Results for lanthanum vacancies: defect formation energy, maximum shift of a host atom and outward shift of the neighbours

Calculations with SevenNet-l3i5 in SevenNet 0.13.0 yield the defect formation energy, maximum shift of a host atom and outward shift of the neighbours for 14 lanthanum vacancies. These values make up the table.

| crystal | crystal structure | defect | defect formation energy (eV) | max. shift of a host atom (Å) | mean outward shift of neighbours (Å) |
|---|---|---|---|---|---|
| LaOF | R-3m | La vacancy, cell of 23 atoms | 13.9 | 0.3 | 0.25 |
| LaTaO4 | C2/c | La vacancy, cell of 23 atoms | 12.3 | 0.7 | 0.24 |
| La2O3 | Ia-3 | La vacancy (site 1 of 2), cell of 39 atoms | 12.2 | 0.5 | 0.40 |
| LaAlO3 | R-3c | La vacancy, cell of 39 atoms | 11.7 | 0.2 | 0.10 |
| La5YO9 | P3m1 | La vacancy (site 5 of 5), cell of 44 atoms | 11.4 | 0.8 | 0.34 |
| Ba2LaNbO6 | I4/m | La vacancy, cell of 39 atoms | 11.0 | 0.6 | 0.03 |
| La2CuO4 | Cmce | La vacancy, cell of 27 atoms | 8.4 | 0.6 | 0.27 |
| LaTeCl | Pnma | La vacancy, cell of 23 atoms | 5.3 | 0.3 | 0.12 |
| LaRu2Si2 | I4/mmm | La vacancy, cell of 24 atoms | 4.1 | 0.0 | 0.01 |
| La4B2N5 | C2/m | La vacancy (10-fold site), cell of 32 atoms | 3.6 | 0.3 | 0.14 |
| La3Al11 | Immm | La vacancy (site 2 of 2), cell of 27 atoms | 3.1 | 0.1 | -0.04 |
| La4InGe4Sn | P4/m | La vacancy, cell of 29 atoms | 2.8 | 0.1 | 0.03 |
| LaPb3 | P4/mmm | La vacancy, +1% biaxial strain in the (001) plane, cell of 31 atoms | 2.3 | 0.1 | -0.12 |
| LaBr3 | P6_3/m | La vacancy, cell of 23 atoms | 0.2 | 0.2 | 0.12 |

The outward shift of the neighbours ranges from -0.12 Å for the La vacancy in LaPb3 to 0.40 Å for the La vacancy in La2O3. Where the outward shift of the neighbours is larger, the maximum shift of a host atom is usually larger too. Compare the La vacancy in LaOF with the La vacancy in Ba2LaNbO6. The outward shift of the neighbours is 0.25 Å for the La vacancy in LaOF and 0.03 Å for the La vacancy in Ba2LaNbO6. The maximum shift of a host atom, however, is 0.3 Å for the La vacancy in LaOF and 0.6 Å for the La vacancy in Ba2LaNbO6, so it is smaller for the La vacancy in LaOF. Averaged over the 7 crystals that contain oxygen, the outward shift of the neighbours is 0.23 Å. For the remaining crystals the mean is 0.04 Å. Only neutral defects are treated. The pure elements serve as the source and sink for the atoms exchanged.